For 7 crystals that contain gold, the table gives mean nearest-neighbour distance and minimum direct gap. The values come from PBEsol+D3 calculations that I run in SIESTA 5.4.2.

\begin{tabular}{lrr}
\hline
crystal & mean nearest-neighbour distance (Å) & minimum direct gap (eV) \\
\hline
Rb4KNaAu2O2 (P4/mmm) & 2.728 & 0.33 \\
AlAuO2 (P6\_3/mmc) & 1.964 & 1.79 \\
Au2S (Pn-3m) & 2.253 & 1.95 \\
LaAuO2 (R-3m) & 2.109 & 2.68 \\
Rb2AlAuF6 (Fm-3m) & 2.129 & 1.47 \\
K3AuO (Pm-3m) & 2.780 & 0.44 \\
Sr2AuSb (Heusler) & 3.351 & 0.64 \\
\hline
\end{tabular}

Crystals with a larger minimum direct gap mostly have a smaller mean nearest-neighbour distance, though not without exception. Compare Sr2AuSb with Rb4KNaAu2O2. The minimum direct gap is 0.64 eV for Sr2AuSb and 0.33 eV for Rb4KNaAu2O2. The mean nearest-neighbour distance is 3.351 Å and 2.728 Å. So Sr2AuSb has the larger minimum direct gap and yet the larger mean nearest-neighbour distance. The minimum direct gap ranges from 0.33 eV for Rb4KNaAu2O2 up to 2.68 eV for LaAuO2.